# Results for films with (110) faces: mean nearest-neighbour distance and surface energy

Calculated mean nearest-neighbour distance and surface energy are given for 11 films with (110) faces. The calculations used MACE-MPA-0+D3(BJ) and were run in MACE 0.3.16.

```
crystal,crystal structure,film,mean nearest-neighbour distance (Å),surface energy (J/m²)
CdTe(110),zinc blende,4.7 Å,2.777,0.306
MgZnO2(110),P4/mmm,4.2 Å,2.123,1.085
ZnSe(110),zinc blende,6.1 Å,2.418,0.573
Cd2As2O7(110),C2/m,16.4 Å,1.812,0.555
Y2Si2O7(110),C2/m,5.4 Å,1.746,1.339
YPtBi(110),half-Heusler,9.5 Å,2.834,1.375
LaTaO4(110),C2/m,7.7 Å,1.983,0.633
Mg4ZnO5(110),I4/mmm,8.5 Å,2.103,1.156
MgSe(110),rock salt,3.9 Å,2.543,0.764
CsLi2Cl3(110),Cmcm,14.6 Å,2.507,0.232
SiGeO4(110),I4_1md,6.5 Å,1.775,1.369
```

No clear dependence of the mean nearest-neighbour distance on the surface energy can be read from the table. The surface energy of YPtBi(110) (1.375 J/m²) is close to that of SiGeO4(110) (1.369 J/m²), while their mean nearest-neighbour distances differ markedly: 2.834 Å against 1.775 Å.